### A table of crystals that contain indium with their densities

Let us work through a set of 6 crystals that contain indium. Their densities were calculated with VASP at the revPBE+D4 level and are listed below. The mean atomic mass is not a result of the calculations. It follows directly from the chemical formula.

| crystal | mean atomic mass (u) | density (g/cm³) |
|---|---|---|
| InPd (CsCl type) | 110.6 | 10.5 |
| InAs (rock salt) | 94.9 | 6.9 |
| InSe (C2/m) | 96.9 | 6.3 |
| InP (rock salt) | 72.9 | 6.0 |
| InAs (zinc blende) | 94.9 | 5.5 |
| InP (zinc blende) | 72.9 | 4.8 |

If we sort by density, InPd comes out on top with 10.5 g/cm³ and InP (zinc blende) ends up last with 4.8 g/cm³. There is a clear tendency here: where the density is higher, the mean atomic mass is usually higher too. A departure from this is found for InAs (rock salt) and InSe. Although the density of InAs (rock salt) is higher (6.9 g/cm³ versus 6.3 g/cm³), its mean atomic mass is lower (94.9 u versus 96.9 u). Density is mean atomic mass over volume per atom. The atoms of InSe are heavier, but they also take up more room (25.58 Å³ against 22.67 Å³ for InAs (rock salt)), and that makes InSe the less dense one.